We calculated the defect formation energy and maximum gap near the Fermi level of 16 tellurium vacancies with r2SCAN, using VASP, and the results are collected in the following table.

| crystal | crystal structure | defect | defect formation energy (eV) | max. gap near the Fermi level (eV) |
|---|---|---|---|---|
| K2Te | antifluorite | Te vacancy, cell of 23 atoms | 0.601 | 1.78 |
| Ga2In2Te5S | Cm | Te vacancy (next to 2 In), cell of 29 atoms | 0.905 | 0.23 |
| In4Te5S | Cm | Te vacancy (site 3 of 3), cell of 29 atoms | 1.032 | 1.15 |
| CdHgTeS | P-4m2 | Te vacancy (next to 4 Hg), cell of 31 atoms | 1.122 | 0.77 |
| InBi2SbTe6 | – | Te vacancy (next to 2 Bi and 1 In), sheet, cell of 19 atoms | 1.392 | 0.47 |
| CdTe | wurtzite | Te vacancy, cell of 35 atoms | 1.952 | 1.44 |
| AgInTe2 | I-42d | Te vacancy, cell of 31 atoms | 1.980 | 0.69 |
| Ge4Te3Se | Pm | Te vacancy (site 2 of 2), cell of 31 atoms | 2.079 | 0.30 |
| Zn2CdTe2S | Cm | Te vacancy (next to 2 Cd and 2 Zn), cell of 35 atoms | 2.330 | 1.53 |
| Ga2TeS2 | I4_1md | Te vacancy, cell of 39 atoms | 2.437 | 1.31 |
| Cd4HgTe4Se | Imm2 | Te vacancy (next to 4 Cd), cell of 29 atoms | 2.814 | 1.11 |
| Cd3TeSe2 | Cmc2_1 | Te vacancy, cell of 35 atoms | 2.908 | 1.53 |
| Zn5CdTe6 | Cm | Te vacancy (site 5 of 6), cell of 23 atoms | 2.997 | 1.42 |
| MgZn6Te2Se5 | R3m | Te vacancy (next to 4 Zn), cell of 41 atoms | 3.064 | 0.71 |
| Zn3Cd2Te2S3 | R3m | Te vacancy (site 2 of 2), cell of 29 atoms | 3.171 | 1.16 |
| Na2Li2TeSe | R3m | Te vacancy, cell of 23 atoms | 3.830 | 1.10 |

The maximum gap near the Fermi level is largest for the Te vacancy in K2Te (1.78 eV) and smallest for the Te vacancy in Ga2In2Te5S (0.23 eV). No clear relation between the defect formation energy and the maximum gap near the Fermi level is apparent in these data. The defect formation energy of the Te vacancy in CdTe (1.952 eV) is close to that of the Te vacancy in AgInTe2 (1.980 eV), whereas the maximum gap near the Fermi level is clearly different, 1.44 eV against 0.69 eV. Only neutral defects are treated, and their energies are referenced to the pure elements, with which atoms are exchanged.